For 14 crystals that contain cadmium we compute the effective electron mass and band gap with LDA in VASP 6.6.1. The table gives the values. Before these calculations, we relax the crystal structures with r2SCAN. Unlike the other columns, the mean atomic mass results from the formula alone.

| crystal | structure | mean atomic mass (u) | electron mass (mₑ) | band gap (eV) |
|---|---|---|---|---|
| Cd8Te7Se | Pmm2 | 117.0 | 0.035 | 0.3 |
| ZnCd2Te3 | Pm | 112.2 | 0.048 | 0.5 |
| ZnCd2Te2Se | Imm2 | 104.1 | 0.043 | 0.3 |
| BeCd4Te3Se2 | Cm | 99.9 | 0.066 | 0.4 |
| CsCdBr3 | cubic perovskite | 97.0 | 0.125 | 0.5 |
| ZnCd7Se8 | P3m1 | 92.8 | 0.041 | 0.4 |
| CsCdBr2Cl | P4/mmm | 88.1 | 0.159 | 0.7 |
| CsCdCl3 | cubic perovskite | 70.3 | 0.224 | 1.5 |
| GaIn3Cd2S8 | C2 | 64.0 | 0.176 | 0.8 |
| Cd2SiSnP4 | I-4 | 61.9 | 0.093 | 1.0 |
| GaInCdS4 | Ama2 | 60.7 | 0.189 | 1.1 |
| BeCdSeS | Pmm2 | 58.1 | 0.171 | 1.4 |
| Ga2CdS4 | Ama2 | 54.3 | 0.208 | 0.9 |
| MgCdSi2P4 | I-4 | 39.6 | 0.430 | 1.4 |

The table shows a tendency for the effective electron mass to increase with the band gap. A comparison of BeCdSeS and Ga2CdS4 runs against this tendency. BeCdSeS has the larger band gap of the two (1.4 eV against 0.9 eV), while its effective electron mass (0.171 mₑ) is smaller than that of Ga2CdS4 (0.208 mₑ). Averaging over the 4 crystals that contain tellurium, we obtain an effective electron mass of 0.048 mₑ. The remaining crystals average 0.182 mₑ.

Band gaps calculated with LDA are usually smaller than measured gaps.